**Crystals that contain sulfur: density of states near the Fermi level and Fermi velocity**

We calculated the density of states near the Fermi level and Fermi velocity for 8 crystals that contain sulfur with LDA in GPAW, and the results are listed below. Before these calculations, the crystal structures had been relaxed with a different method, PBE+D3(BJ). The mean atomic mass is worked out from the formula, not from the calculations.

```
crystal	structure	mean atomic mass (u)	DOS within 0.2 eV of the Fermi level (states/eV per atom)	mean Fermi velocity (×10⁵ m/s)
AuBiS2	P3m1	118	0.3	5.023
ReTeS	R3m	115	0.8	2.965
TaS2	R-3m	82	0.5	5.352
TiTeS	P3m1	69	0.4	3.191
ZrSeS	R3m	67	0.2	1.839
FeS	P4/nmm	44	0.5	3.213
VS2	R-3m	38	0.7	3.270
TiS2	CdI2 type	37	0.2	3.607
```

In this table, the density of states near the Fermi level and the mean atomic mass are not related in any clear way.